## Films with (100) faces compared by mean nearest-neighbour distance and surface energy

Collected here are 12 films with (100) faces together with their mean nearest-neighbour distance and surface energy, as calculated in UPET 0.3.1 with PET-OMat-S.

```
crystal,crystal structure,film,mean nearest-neighbour distance (Å),surface energy (J/m²)
TaNbN2(100),Amm2,10.3 Å,2.165,2.67
Mg4ZnPd(100),C2/m,15.1 Å,2.767,0.66
Al2W(100),Cmmm,5.5 Å,2.683,1.71
TaNbP2(100),Imm2,8.3 Å,2.484,2.60
Ga2InAsP2(100),Imm2,4.0 Å,2.378,0.47
BaAl4(100),I4/mmm,9.1 Å,2.851,0.69
Ta2Ga3(100),P4/m,22.1 Å,2.680,1.44
NbW(100),Cmmm,11.2 Å,2.728,3.06
TiNbSi2(100),Immm,3.6 Å,2.551,1.85
Ni3Cu4(100),C2/m,4.1 Å,2.438,1.92
Al5As3P2(100),Imm2,5.9 Å,2.392,0.81
Al2CoNi(100),P2_1,13.7 Å,2.397,1.83
```

The highest surface energy belongs to NbW(100) (3.06 J/m²) and the lowest to Ga2InAsP2(100) (0.47 J/m²). Knowing the surface energy of one of these crystals tells us little about its mean nearest-neighbour distance. If we separate the 4 crystals that contain niobium from the rest, their mean surface energy is 2.54 J/m², compared with 1.19 J/m² for the rest.